This table collects calculated values of electron affinity, minimum direct gap and surface energy for 12 films that contain bismuth. The calculations used PBEsol as implemented in GPAW 26.7.0.

```
crystal	crystal structure	film	electron affinity (eV)	minimum direct gap (eV)	surface energy (J/m²)
Y2Ni2BiSb(11-20)	R3m	4.5 Å	3.2	0.33	1.264
Al3BiAs2(100)	I-4m2	8.3 Å	4.2	0.83	0.619
AuBiO3(010)	Ama2	19.8 Å	4.8	0.86	0.571
CaMg2Bi2(0001)	P-3m1	22.8 Å	3.1	0.65	0.552
Bi2O3(001)	P-42_1c	5.5 Å	4.0	2.53	0.525
NbSi2BiO8(100)	I-4m2	10.2 Å	4.7	1.74	0.466
AgBi2S3Br(010)	P2_1/m	10.0 Å	4.2	1.18	0.436
GaIn2BiSb2(010)	Imm2	4.6 Å	4.0	0.55	0.384
ZnBi(001)	Pbca	4.1 Å	3.5	0.85	0.339
Bi4Te3S3(010)	Cm	4.2 Å	3.5	1.43	0.294
AgBiSCl2(100)	Cmcm	8.0 Å	4.3	1.58	0.271
Na3Bi(0001)	P6_3/mmc	9.6 Å	2.7	0.16	0.265
```

The surface energy and the electron affinity show no clear relation in this table.